**The Young's modulus, mean nearest-neighbour distance and bulk modulus of some crystals of 5 elements**

The table gives calculated values for 10 crystals of 5 elements. It shows the Young's modulus, mean nearest-neighbour distance and bulk modulus. We used PET-OMAD-S in UPET 0.3.1 for all of them.

```
crystal        structure  Young's modulus (GPa)  mean nearest-neighbour distance (Å)  bulk modulus (GPa)
Sc2AlGaB2N6           Cm                    195                                 1.73                 166
Si2GeSnPbC3           Cm                    162                                 2.06                 122
YSc3Al3In2N9        P31m                    310                                 2.15                 200
Cd2Ag4GeSnS8          Pm                     43                                 2.39                  59
AlGa3InAs3P2          Cm                     91                                 2.41                  67
Zn2CdHg3Se3S3       P31m                     49                                 2.44                  58
MgAl3InCdS8          R3m                     82                                 2.44                  79
Na2MgSnSe3S           Cm                     16                                 2.55                  29
TiSn3TeSe3S4          Cm                     51                                 2.56                  37
Cd2Pb2TeSe2S          Pc                     28                                 2.80                  45
```

The highest Young's modulus belongs to YSc3Al3In2N9, with 310 GPa. The lowest Young's modulus belongs to Na2MgSnSe3S, with 16 GPa. There is a trend in the table. Crystals with a higher Young's modulus tend to have a higher bulk modulus.

Compare TiSn3TeSe3S4 with Cd2Ag4GeSnS8. The Young's modulus is higher for TiSn3TeSe3S4 (51 GPa) than for Cd2Ag4GeSnS8 (43 GPa). But the bulk modulus of TiSn3TeSe3S4 (37 GPa) is lower than that of Cd2Ag4GeSnS8 (59 GPa). Taking only the 6 crystals that contain sulfur, the mean Young's modulus is 45 GPa. Taking all the others, it is 190 GPa.